### Calculated gap between filled and empty levels and maximum atomic spin moment of point defects in crystals that contain nitrogen

This entry collects calculated values of the gap between filled and empty levels and maximum atomic spin moment for 7 point defects in crystals that contain nitrogen. All calculations were carried out in VASP at the r2SCAN+D4 level. The calculations start from structures that had already been relaxed at the PBE level.

| crystal | crystal structure | defect | gap between filled and empty levels (eV) | max. spin moment of an atom (μB) |
|---|---|---|---|---|
| SiC2N4 | Pn-3m | Al-doped, cell of 28 atoms | 0.00 | 0.22 |
| Li3N | P6/mmm | C-doped, +1% biaxial strain in the (0001) plane, cell of 32 atoms | 0.00 | 0.36 |
| Al3Ga2InN6 | P3m1 | Al interstitial, cell of 49 atoms | 0.15 | 0.12 |
| Ga5InN6 | Pm | Ga vacancy (site 2 of 5), cell of 23 atoms | 0.38 | 0.53 |
| Ga3AlN4 | P-43m | Al vacancy, cell of 31 atoms | 0.62 | 0.48 |
| Si2N2O | Cmc2_1 | N vacancy, cell of 29 atoms | 1.32 | 0.18 |
| Si3N4 | I-43d | 6.25% C | 1.67 | 0.39 |

No consistent relation between the maximum atomic spin moment and the gap between filled and empty levels can be seen in these data. With 0.53 μB, the Ga vacancy in Ga5InN6 shows the largest maximum atomic spin moment of the set, while the Al interstitial in Al3Ga2InN6, with 0.12 μB, shows the smallest.